Computed lattice parameter c, density and formation energy for a set of crystals of space group Fmm2 that contain silicon

Listed below are the lattice parameter c, density and formation energy of 6 crystals of space group Fmm2 that contain silicon, as obtained from calculations at the rev-vdW-DF2 level with CP2K.

```
crystal,c (Å),density (g/cm³),formation energy (eV/atom)
NbVWSi6,13.68,6.605,-0.31
Si2SnC,9.17,4.052,0.44
TiWMoSi6,13.68,6.612,-0.38
TaNbWSi6,13.87,7.997,-0.32
W2MoSi4Ge2,13.88,9.289,-0.17
VWMoSi6,13.57,6.859,-0.36
```

For most pairs of crystals in the table, the one with the higher density also has the larger lattice parameter c. One departure from the trend concerns VWMoSi6 and NbVWSi6. With 6.859 g/cm³ against 6.605 g/cm³, VWMoSi6 has the higher density, but its lattice parameter c (13.57 Å) is smaller than that of NbVWSi6 (13.68 Å). Among the crystals in the table, W2MoSi4Ge2 has the largest lattice parameter c, at 13.88 Å, and Si2SnC has the smallest lattice parameter c, at 9.17 Å.